Maximum zone-centre phonon frequency without LO shift and bulk modulus of crystals of three elements

Here are the maximum zone-centre phonon frequency without LO shift and bulk modulus I got for 14 crystals of three elements. All values were calculated in VASP with PBEsol.

```
crystal   structure  max. phonon at Γ, no LO shift (cm⁻¹)  bulk modulus (GPa)
YTlSe2         R-3m                                 197.4               44.89
Cs2SnBr6      Fm-3m                                 205.9               11.06
CaPbSe2        R-3m                                 196.0               52.64
GaSnTe2      P4/mmm                                 103.2               48.72
AgInTe2        R-3m                                 129.2               62.20
LaRuC        P4/nmm                                 489.9               63.67
Y3ScP4        Pm-3m                                 309.0               93.40
NiPd2Si6     I4/mmm                                 354.6              145.62
Ti3MoGe2      P-3m1                                 306.2              166.44
CsNaF2         R-3m                                 267.7               31.87
TiPtSi2        Pmmm                                 366.7              177.20
LiNi2Si     Heusler                                 519.0              164.83
NbSi3C4        P3m1                                 834.4              211.34
ZrMoN2       P4/mmm                                 514.9              306.24
```

In terms of bulk modulus, ZrMoN2 was at the top with 306.24 GPa and Cs2SnBr6 at the bottom with 11.06 GPa. There was a general tendency for a higher maximum zone-centre phonon frequency without LO shift to go with a higher bulk modulus. One exception was LaRuC: its maximum zone-centre phonon frequency without LO shift was higher than that of Ti3MoGe2 (489.9 cm⁻¹ against 306.2 cm⁻¹), yet its bulk modulus was lower (63.67 GPa against 166.44 GPa). With almost equal maximum zone-centre phonon frequency without LO shift, 519.0 cm⁻¹ for LiNi2Si and 514.9 cm⁻¹ for ZrMoN2, the two still differed clearly in bulk modulus, 164.83 GPa against 306.24 GPa. Taking only the 4 crystals that contain silicon, I got a mean bulk modulus of 174.75 GPa. The others gave a mean of 88.11 GPa.